### Band gap and volume per atom of crystals of space group Pmma that contain oxygen

This table covers 12 crystals of space group Pmma that contain oxygen. It shows band gap and volume per atom. Each value is a PBE result from Quantum ESPRESSO.

```
crystal,band gap (eV),volume per atom (Å³)
LuYAl2O6,4.56,10.19
VWO5,0.00,11.88
LaTiNO2,0.87,12.46
NaLaZr2O6,3.66,13.74
LaHfNO2,1.39,14.28
LaZrNO2,1.42,14.61
BaSrZr2O6,3.23,14.84
InCu3O2,0.00,16.07
HgPbO2,0.00,17.00
InAg3O2,0.00,20.00
TiSiO4,3.32,20.78
HfSiO4,4.26,23.03
```

Here is a group series: LaTiNO2 0.87 eV, LaZrNO2 1.42 eV, LaHfNO2 1.39 eV. The band gap is not monotonic along it. Band gap and volume per atom do not follow each other in any clear way in this set.

Usually, PBE gives band gaps that are smaller than the measured ones.